The surface energy and mean nearest-neighbour distance of films that contain oxygen from calculation

Using UPET 0.3.1 and PET-OMAD-S, we determined the surface energy and mean nearest-neighbour distance of 13 films that contain oxygen. The table summarizes these results.

```json
[
  {"crystal": "Al2O3(0001)", "crystal structure": "R-3c", "film": "17.4 Å", "surface energy (J/m²)": 1.783, "mean nearest-neighbour distance (Å)": 1.829},
  {"crystal": "SiO2(110)", "crystal structure": "I-42d", "film": "10.7 Å", "surface energy (J/m²)": 1.995, "mean nearest-neighbour distance (Å)": 1.597},
  {"crystal": "CaCrO4(110)", "crystal structure": "I4_1/amd", "film": "10.4 Å", "surface energy (J/m²)": 0.461, "mean nearest-neighbour distance (Å)": 1.755},
  {"crystal": "W2CO(11-20)", "crystal structure": "P3m1", "film": "5.9 Å", "surface energy (J/m²)": 1.367, "mean nearest-neighbour distance (Å)": 1.992},
  {"crystal": "La2SO6(001)", "crystal structure": "C2/c", "film": "16.1 Å", "surface energy (J/m²)": 0.489, "mean nearest-neighbour distance (Å)": 1.857},
  {"crystal": "Li2CO3(001)", "crystal structure": "C2/c", "film": "5.6 Å", "surface energy (J/m²)": 0.199, "mean nearest-neighbour distance (Å)": 1.479},
  {"crystal": "SnSiO4(100)", "crystal structure": "P-42_1m", "film": "6.8 Å", "surface energy (J/m²)": 1.072, "mean nearest-neighbour distance (Å)": 1.791},
  {"crystal": "CdGeO3(11-20)", "crystal structure": "R-3c", "film": "5.3 Å", "surface energy (J/m²)": 0.698, "mean nearest-neighbour distance (Å)": 1.919},
  {"crystal": "TiO2(10-11)", "crystal structure": "P3_121", "film": "3.9 Å", "surface energy (J/m²)": 0.539, "mean nearest-neighbour distance (Å)": 1.863},
  {"crystal": "SrCaTi2O6(100)", "crystal structure": "I-42m", "film": "8.1 Å", "surface energy (J/m²)": 1.052, "mean nearest-neighbour distance (Å)": 1.979},
  {"crystal": "Na2TeO3(100)", "crystal structure": "Pma2", "film": "5.3 Å", "surface energy (J/m²)": 0.387, "mean nearest-neighbour distance (Å)": 2.111},
  {"crystal": "MgCdO2(110)", "crystal structure": "P4/mmm", "film": "4.6 Å", "surface energy (J/m²)": 0.647, "mean nearest-neighbour distance (Å)": 2.149},
  {"crystal": "HfTiO4(100)", "crystal structure": "C2/m", "film": "15.1 Å", "surface energy (J/m²)": 1.040, "mean nearest-neighbour distance (Å)": 1.940}
]
```

The surface energy ranged from 0.199 J/m² for Li2CO3(001) to 1.995 J/m² for SiO2(110). Within this set of crystals, the surface energy showed no clear dependence on the mean nearest-neighbour distance.